The band gaps of crystals of three elements compared

The band gaps of 13 crystals of three elements were calculated with PBE in GPAW 26.7.0, and the results are collected in the following table. Before these calculations, the structures were relaxed with rev-vdW-DF2, a different method. The mean atomic mass is simply obtained from the formula of each crystal, not from the calculations.

| crystal | structure | band gap (eV) | mean atomic mass (u) |
|---|---|---|---|
| MoSnTe4 | P3m1 | 0.000 | 121 |
| CoSBr | Pmmn | 0.000 | 57 |
| Ti2Te2C | I4/mmm | 0.000 | 73 |
| Ge3Se5S | P3m1 | 0.000 | 72 |
| ReWS4 | P-6m2 | 0.000 | 83 |
| GePbP2 | R3m | 0.150 | 85 |
| W4Te7S | Cm | 0.666 | 138 |
| ZnPbS2 | P3m1 | 0.784 | 84 |
| WTeSe | P6_3mc | 0.805 | 130 |
| WTeS | Cm | 0.899 | 114 |
| WTeSe | Pnma | 0.940 | 130 |
| GaAlN2 | Pmma | 1.560 | 31 |
| AlBN2 | P-62m | 2.464 | 16 |

In this set of crystals, knowing the band gap tells us little about the mean atomic mass. The band gaps here were calculated with PBE, which usually gives values smaller than measured ones.